## Table of electron affinity, band gap and surface energy relative to the bulk and H2 for films with (11-20) faces that contain germanium

For 9 films with (11-20) faces that contain germanium we calculated the electron affinity, band gap and surface energy relative to the bulk and H2 with PBEsol, using VASP 6.6.1, and the results are collected in the following table.

```
crystal          crystal structure             film  electron affinity (eV)  band gap (eV)  surface energy against bulk and H2 (J/m²)
Si3Ge(11-20)                   R3m  9.7 Å, H-capped                    3.65            0.9                                       0.21
Ge2Sn(11-20)                 P-3m1  6.3 Å, H-capped                    3.65            1.0                                       0.35
Ge(11-20)                      R-3  7.4 Å, H-capped                    3.55            1.0                                       0.43
SiGe3(11-20)                  P3m1  7.9 Å, H-capped                    3.33            1.4                                       0.29
Si2Ge3Sn(11-20)               P3m1  6.1 Å, H-capped                    3.29            1.4                                       0.22
GeSn(11-20)               wurtzite  6.5 Å, H-capped                    3.25            1.7                                       0.41
SiGe3Sn2(11-20)               P3m1  4.2 Å, H-capped                    3.21            1.7                                       0.31
Si3GeSn2(11-20)               P3m1  4.1 Å, H-capped                    3.04            1.9                                       0.24
SiGe(11-20)               wurtzite  3.9 Å, H-capped                    2.62            2.9                                       0.24
```

Ge(11-20) has the highest surface energy relative to the bulk and H2 here, 0.43 J/m², while Si3Ge(11-20) has the lowest surface energy relative to the bulk and H2, 0.21 J/m². In this table the surface energy relative to the bulk and H2 and the electron affinity are not related in any clear way. If we split the table, the 6 crystals that contain silicon come to a mean surface energy relative to the bulk and H2 of 0.25 J/m², compared with 0.40 J/m² for the others.